Calculated band gap and electronic permittivity of crystals of space group Cm

For 13 crystals of space group Cm, the table gives band gap and electronic permittivity. The values come from r2SCAN+D3(BJ) calculations run in the unnamed code. The crystal structures were relaxed beforehand with r2SCAN. The mean atomic mass is not a calculated result. It follows from the formula. These results say nothing about whether every crystal here can be made. Some are known only on paper.

```
crystal     mean atomic mass (u)  band gap (eV)  electronic relative permittivity
NbGa2SbO8                     40           3.27                              3.99
La2C2SO                       58           2.47                              4.82
Sc2NbSbO8                     36           3.79                              3.99
La4C4SO3                      57           2.86                              4.59
Mg2Zn3CdO6                    38           1.62                              3.88
NbAl2SbO8                     33           3.76                              3.66
Mg2Cd2Te3S                    86           1.66                              5.83
TaNbGa2O8                     45           4.16                              4.08
NbIn2SbO8                     48           2.57                              4.00
LuY2ScO6                      49           4.50                              3.94
InAlN2                        42           1.62                              5.56
Mg2Cd2TeS3                    62           1.46                              5.02
La4C4S3O                      60           2.28                              5.33
```

- As a rule, the entries with a higher mean atomic mass are also those with a higher electronic permittivity.
- The trend does not hold for La4C4SO3 and InAlN2. Although the mean atomic mass of La4C4SO3 is higher (57 u versus 42 u), its electronic permittivity is lower (4.59 versus 5.56).
- Likewise, LuY2ScO6 has a higher mean atomic mass than TaNbGa2O8, 49 u compared with 45 u, while its electronic permittivity is lower, with 3.94 for LuY2ScO6 and 4.08 for TaNbGa2O8.
- A mean electronic permittivity of 4.23 holds for the 10 crystals that contain oxygen, against 5.47 for the rest.